Included here are 10 crystals of space group Cmc2_1 that contain sulfur, each with its lattice parameter c, maximum zone-centre phonon frequency without LO shift and minimum optical phonon frequency. The calculations were carried out in the unnamed plane-wave code at the PBEsol level.

```json
[
  {"crystal": "Cu2SiS3", "c (Å)": 6.0070, "max. phonon at Γ, no LO shift (cm⁻¹)": 542.30, "min. optical phonon at Γ (cm⁻¹)": 67.45},
  {"crystal": "K2S3", "c (Å)": 7.2851, "max. phonon at Γ, no LO shift (cm⁻¹)": 448.33, "min. optical phonon at Γ (cm⁻¹)": 62.50},
  {"crystal": "MgZn2S3", "c (Å)": 6.2631, "max. phonon at Γ, no LO shift (cm⁻¹)": 379.46, "min. optical phonon at Γ (cm⁻¹)": 62.28},
  {"crystal": "Cu2GeSe2S", "c (Å)": 6.3104, "max. phonon at Γ, no LO shift (cm⁻¹)": 319.80, "min. optical phonon at Γ (cm⁻¹)": 50.19},
  {"crystal": "Mg2CdSeS2", "c (Å)": 6.6461, "max. phonon at Γ, no LO shift (cm⁻¹)": 341.64, "min. optical phonon at Γ (cm⁻¹)": 49.53},
  {"crystal": "Zn2CdSeS2", "c (Å)": 6.4271, "max. phonon at Γ, no LO shift (cm⁻¹)": 324.16, "min. optical phonon at Γ (cm⁻¹)": 49.19},
  {"crystal": "MgCd2S3", "c (Å)": 6.6273, "max. phonon at Γ, no LO shift (cm⁻¹)": 356.24, "min. optical phonon at Γ (cm⁻¹)": 39.61},
  {"crystal": "Ag2SnSeS2", "c (Å)": 6.8084, "max. phonon at Γ, no LO shift (cm⁻¹)": 346.73, "min. optical phonon at Γ (cm⁻¹)": 25.30},
  {"crystal": "CdHg2SeS2", "c (Å)": 6.8670, "max. phonon at Γ, no LO shift (cm⁻¹)": 280.66, "min. optical phonon at Γ (cm⁻¹)": 25.23},
  {"crystal": "CdHg2Se2S", "c (Å)": 6.9669, "max. phonon at Γ, no LO shift (cm⁻¹)": 271.46, "min. optical phonon at Γ (cm⁻¹)": 22.45}
]
```

Across the set, minimum optical phonon frequency ranges from 22.45 cm⁻¹ for CdHg2Se2S to 67.45 cm⁻¹ for Cu2SiS3. As a rule, though not without exception, a higher minimum optical phonon frequency is accompanied by a higher maximum zone-centre phonon frequency without LO shift in this set. The trend does not hold for Cu2GeSe2S and MgCd2S3. Although Cu2GeSe2S has the higher minimum optical phonon frequency of the two (50.19 cm⁻¹ versus 39.61 cm⁻¹), its maximum zone-centre phonon frequency without LO shift of 319.80 cm⁻¹ is lower than that of MgCd2S3 (356.24 cm⁻¹). Likewise, Zn2CdSeS2 has a higher minimum optical phonon frequency than Ag2SnSeS2 (49.19 cm⁻¹ versus 25.30 cm⁻¹), whilst its maximum zone-centre phonon frequency without LO shift is lower (324.16 cm⁻¹ versus 346.73 cm⁻¹). The 6 crystals that contain selenium have a mean minimum optical phonon frequency of 36.98 cm⁻¹. For the remaining entries the mean is 57.96 cm⁻¹.